### Calculated formation energy and volume per atom of crystals that contain hafnium

Listed below are the formation energy and volume per atom of 14 crystals that contain hafnium. All values were calculated with WC in SIESTA.

```
crystal       structure  formation energy (eV/atom)  volume per atom (Å³)
HfSi5Ge6             Cm                       0.163                 22.82
MgHfSi         P6_3/mmc                      -0.193                 17.55
Hf2NiCu            Amm2                      -0.302                 15.98
ZrHf2Pb3O9         Pmm2                      -2.671                 14.20
HfBeSi         P6_3/mmc                      -0.686                 13.87
ZrHfCo4Si3Ge       Amm2                      -0.733                 13.46
HfWO4              Pmmm                      -2.681                 11.85
Zr2HfN3           P-3m1                      -2.192                 11.77
Hf4CN3            Pm-3m                      -1.934                 11.65
HfTa2C3           P-3m1                      -0.880                 11.40
HfO2             P2_1/c                      -3.699                 11.38
HfSiO4            I-4m2                      -3.035                 11.31
ZrHfNb2O8            Pm                      -3.087                 10.98
Hf3TiNb2N6        P-3m1                      -1.925                 10.86
```

Among these crystals, HfSi5Ge6 has the largest volume per atom, at 22.82 Å³, and Hf3TiNb2N6 the smallest volume per atom, at 10.86 Å³. In general, the volume per atom is larger for crystals whose formation energy is higher. One exception is HfTa2C3, whose formation energy (-0.880 eV/atom) is higher than that of ZrHf2Pb3O9 (-2.671 eV/atom) while its volume per atom (11.40 Å³) is smaller than that of ZrHf2Pb3O9 (14.20 Å³). For the 5 crystals that contain silicon, the mean volume per atom is 15.80 Å³, compared with 12.23 Å³ for the rest. Not all of these crystals are necessarily accessible in practice. Some exist only on paper, and the calculations do not settle this.